## Calculated Young's modulus, Fermi velocity and lattice parameter a for crystals with the zinc-blende structure

We calculated the Young's modulus, Fermi velocity and lattice parameter a of 8 crystals with the zinc-blende structure with PBE, using VASP. The results are listed below.

```
crystal  Young's modulus (GPa)  mean Fermi velocity (×10⁵ m/s)  a (Å)
TaC                        221                             6.9   4.83
NbC                        184                             5.3   4.84
WC                          84                             4.5   4.70
GePb                        43                             8.0   6.44
LuS                         39                             5.9   5.97
TiAs                        14                             2.7   5.76
PtSi                         9                             9.5   5.43
YTe                          6                             4.4   6.87
```

The Young's modulus ranges from 6 GPa for YTe to 221 GPa for TaC. Crystals with a larger lattice parameter a mostly have a lower Young's modulus. The tendency does not hold for GePb and PtSi. Although GePb has a larger lattice parameter a (6.44 Å against 5.43 Å), its Young's modulus of 43 GPa is higher than the 9 GPa of PtSi. The 3 crystals that contain carbon have a mean Young's modulus of 163 GPa, the others a mean of 22 GPa.